**Crystals of three elements: band gap, mean nearest-neighbour distance and Young's modulus**

WC calculations performed in GPAW 26.7.0 provide the band gap, mean nearest-neighbour distance and Young's modulus of the 14 crystals of three elements collected here. Band gaps calculated with WC are usually smaller than measured ones.

| crystal | band gap (eV) | mean nearest-neighbour distance (Å) | Young's modulus (GPa) |
|---|---|---|---|
| Al3AsP2 (I-4m2) | 1.36 | 2.390 | 111.00 |
| LaAlGa (P-6m2) | 0.00 | 2.790 | 120.43 |
| MgTiO3 (cubic perovskite) | 1.74 | 2.062 | 237.51 |
| KTaO3 (cubic perovskite) | 2.10 | 2.161 | 317.76 |
| Li2IBr (P4/mmm) | 4.40 | 2.842 | 40.39 |
| Ga5As4P (I-4) | 0.58 | 2.421 | 108.77 |
| Sr2TeSe (P4/mmm) | 1.75 | 3.210 | 61.81 |
| Mg2SeS (P-4m2) | 2.69 | 2.487 | 43.95 |
| Mg3ZnO4 (P4/mmm) | 2.57 | 2.106 | 269.03 |
| LiSc2Co (Heusler) | 0.00 | 2.754 | 77.19 |
| ScNiP (half-Heusler) | 0.59 | 2.434 | 194.81 |
| Si3Ge2C3 (Fmm2) | 0.43 | 1.988 | 280.83 |
| Al3AsP2 (P3m1) | 1.22 | 2.383 | 111.01 |
| Ga4As3P (Amm2) | 0.59 | 2.421 | 109.77 |

Among these crystals, KTaO3 has the highest Young's modulus (317.76 GPa) and Li2IBr the lowest Young's modulus (40.39 GPa). Mean nearest-neighbour distance and Young's modulus are negatively correlated in this set: crystals whose mean nearest-neighbour distance is larger mostly have a lower Young's modulus. LaAlGa and Ga5As4P run counter to this tendency. With 2.790 Å, LaAlGa has a larger mean nearest-neighbour distance than Ga5As4P with 2.421 Å, but a higher Young's modulus: 120.43 GPa compared with 108.77 GPa. Likewise, ScNiP combines a larger mean nearest-neighbour distance than Al3AsP2 (I-4m2) (2.434 Å versus 2.390 Å) with a higher Young's modulus (194.81 GPa versus 111.00 GPa). Separating the 3 crystals that contain oxygen from the others gives mean Young's moduli of 274.77 GPa and 114.54 GPa, respectively.